### Computed lattice thermal conductivity at 300 K, mean nearest-neighbour distance and formation energy for crystals that contain aluminium

Runs in UPET 0.3.1 with PET-OMat-S gave the lattice thermal conductivity at 300 K, mean nearest-neighbour distance and formation energy of the 6 crystals that contain aluminium listed in the table.

<table>
<tr><th>crystal</th><th>structure</th><th>lattice thermal conductivity at 300 K (W/(m K))</th><th>mean nearest-neighbour distance (Å)</th><th>formation energy (eV/atom)</th></tr>
<tr><td>Al2In3Sb5</td><td>I-4m2</td><td>8.6</td><td>2.79</td><td>−0.115</td></tr>
<tr><td>Al2Ga3Sb5</td><td>Imm2</td><td>24.8</td><td>2.69</td><td>−0.142</td></tr>
<tr><td>AlBP2</td><td>R3m</td><td>59.4</td><td>2.09</td><td>−0.231</td></tr>
<tr><td>Al3Ga2InN6</td><td>P3m1</td><td>84.4</td><td>1.94</td><td>−0.838</td></tr>
<tr><td>Al2InN3</td><td>I-4m2</td><td>83.3</td><td>1.96</td><td>−0.894</td></tr>
<tr><td>Al3PN2</td><td>Cmc2_1</td><td>58.0</td><td>1.99</td><td>−1.049</td></tr>
</table>

The formation energy was highest for Al2In3Sb5 (−0.115 eV/atom) and lowest for Al3PN2 (−1.049 eV/atom). The table showed a tendency for the formation energy to be higher in crystals whose mean nearest-neighbour distance was larger. Al3PN2 and Al3Ga2InN6 were one exception. Although Al3PN2 had the larger mean nearest-neighbour distance (1.99 Å, against 1.94 Å for Al3Ga2InN6), its formation energy of −1.049 eV/atom was lower than the −0.838 eV/atom of Al3Ga2InN6. The 3 crystals that contain nitrogen had a mean formation energy of −0.927 eV/atom. The others had a mean of −0.163 eV/atom.